Calculated with PBE in GPAW, the density of states near the Fermi level, maximum atomic spin moment and degree of spin polarisation near the Fermi level of 6 crystals of four elements are collected in the table below. Relaxation of the structures had been done with PBEsol in advance.

| crystal | DOS within 0.2 eV of the Fermi level (states/eV per atom) | max. spin moment of an atom (μB) | degree of spin polarisation (%) |
|---|---|---|---|
| Mn2Zn4FePt (Pmmm) | 0.618 | 3.1 | 49.22 |
| FeCoCuPd (Pmmm) | 0.791 | 2.9 | 63.04 |
| AlFeCoNi (P4mm) | 0.848 | 2.8 | 57.13 |
| FeCo2Ni4Au (Pmm2) | 0.984 | 2.7 | 67.50 |
| FeWMoB2 (Cmmm) | 0.504 | 1.5 | 33.24 |
| GaInCo6N2 (P4/mmm) | 0.708 | 0.8 | 21.91 |

Crystals with a higher degree of spin polarisation near the Fermi level mostly have a higher density of states near the Fermi level as well. One exception is Mn2Zn4FePt: its degree of spin polarisation near the Fermi level is higher than that of GaInCo6N2 (49.22 % against 21.91 %), yet its density of states near the Fermi level is lower (0.618 states/eV per atom against 0.708 states/eV per atom). With 0.984 states/eV per atom, FeCo2Ni4Au has the highest density of states near the Fermi level listed, while FeWMoB2 has the lowest at 0.504 states/eV per atom.